Crystals that contain thallium compared by band gap and formation energy

None of the numbers in this table were measured. They are the band gap and formation energy of 9 crystals that contain thallium, computed with PBE in Quantum ESPRESSO. One column is different in kind: the mean atomic mass is simply worked out from the formula of each crystal.

| crystal | mean atomic mass (u) | band gap (eV) | formation energy (eV/atom) |
|---|---|---|---|
| AlInTl4Sb6 (Cm) | 140.8 | 0.0 | 0.06 |
| CsTlBrCl (P4mm) | 113.2 | 3.0 | −1.48 |
| TlCo2S2 (I4/mmm) | 77.3 | 0.0 | −0.33 |
| Na4Tl3Hg (P-4m2) | 113.2 | 0.0 | −0.16 |
| TlCd3 (R-3m) | 135.4 | 0.0 | 0.04 |
| TlBiSeS (C2/m) | 131.1 | 0.4 | −0.44 |
| CsTlBr2 (P-3m1) | 124.3 | 3.1 | −1.39 |
| AlTlCl4 (I4/mcm) | 62.2 | 3.6 | −1.30 |
| VTlC2 (R3m) | 69.8 | 0.3 | 0.95 |

On the whole, the band gap and the formation energy move in opposite directions: where the band gap is larger, the formation energy is usually lower. One exception is VTlC2. Its band gap of 0.3 eV is larger than the 0.0 eV of TlCo2S2, but its formation energy, at 0.95 eV/atom, is higher than that of TlCo2S2, at −0.33 eV/atom. The highest formation energy belongs to VTlC2 (0.95 eV/atom), while CsTlBrCl has the lowest (−1.48 eV/atom).